**The band gaps of crystals that contain niobium, as calculated**

Here are 6 crystals that contain niobium with their band gaps, calculated with PBE+rVV10L using VASP 6.6.1. Before these calculations, I relaxed the structures with LDA. Unlike the other columns, the mean atomic mass is simply worked out from the formula.

```
crystal	structure	mean atomic mass (u)	band gap (eV)
LaScTaNbO8	C2	48.81	3.420
LaScNb2O8	C2	41.47	3.302
NaNbSeS	P-6m2	56.73	0.594
Nb4ZnPt	C2/m	105.35	0.000
TiNbPb2O6	P4/mmm	65.12	0.000
Nb4CN3	Cmm2	53.21	0.000
```

The 3 crystals that contain oxygen have a mean band gap of 2.241 eV, and the others one of 0.198 eV. Crystals with a larger band gap mostly have a lower mean atomic mass, though not in every case. LaScTaNbO8 doesn't follow this. Its band gap is larger than that of LaScNb2O8 (3.420 eV against 3.302 eV), yet its mean atomic mass, 48.81 u, is higher than the 41.47 u of LaScNb2O8.